Crystals that contain silicon: shear modulus, bulk modulus and transverse speed of sound

For each of 8 crystals that contain silicon the table gives shear modulus, bulk modulus and transverse speed of sound from PBEsol calculations run in VASP 6.6.1.

```json
[
  {"crystal": "SiGeO4", "structure": "I4_1md", "shear modulus (GPa)": 163.0, "bulk modulus (GPa)": 258.91, "transverse speed of sound (km/s)": 5.56},
  {"crystal": "Si3SnC4", "structure": "Pmm2", "shear modulus (GPa)": 151.2, "bulk modulus (GPa)": 195.95, "transverse speed of sound (km/s)": 5.79},
  {"crystal": "RuOsSi2", "structure": "P4/mmm", "shear modulus (GPa)": 128.9, "bulk modulus (GPa)": 296.90, "transverse speed of sound (km/s)": 3.34},
  {"crystal": "ZrSiTe", "structure": "P4/nmm", "shear modulus (GPa)": 55.4, "bulk modulus (GPa)": 74.05, "transverse speed of sound (km/s)": 2.90},
  {"crystal": "Ca6SiSnO2", "structure": "P4/mmm", "shear modulus (GPa)": 51.2, "bulk modulus (GPa)": 62.53, "transverse speed of sound (km/s)": 3.94},
  {"crystal": "Be2SiSnSbAs3", "structure": "P1", "shear modulus (GPa)": 44.3, "bulk modulus (GPa)": 68.48, "transverse speed of sound (km/s)": 3.01},
  {"crystal": "La2SiGe", "structure": "Amm2", "shear modulus (GPa)": 40.6, "bulk modulus (GPa)": 69.91, "transverse speed of sound (km/s)": 2.56},
  {"crystal": "CaSi2", "structure": "P4_132", "shear modulus (GPa)": 19.5, "bulk modulus (GPa)": 67.06, "transverse speed of sound (km/s)": 2.77}
]
```

In this table, a higher shear modulus usually comes with a higher transverse speed of sound. Not every pair fits. Although the shear modulus of SiGeO4 is higher than that of Si3SnC4 (163.0 GPa, 151.2 GPa), its transverse speed of sound, 5.56 km/s, is lower than the 5.79 km/s of Si3SnC4.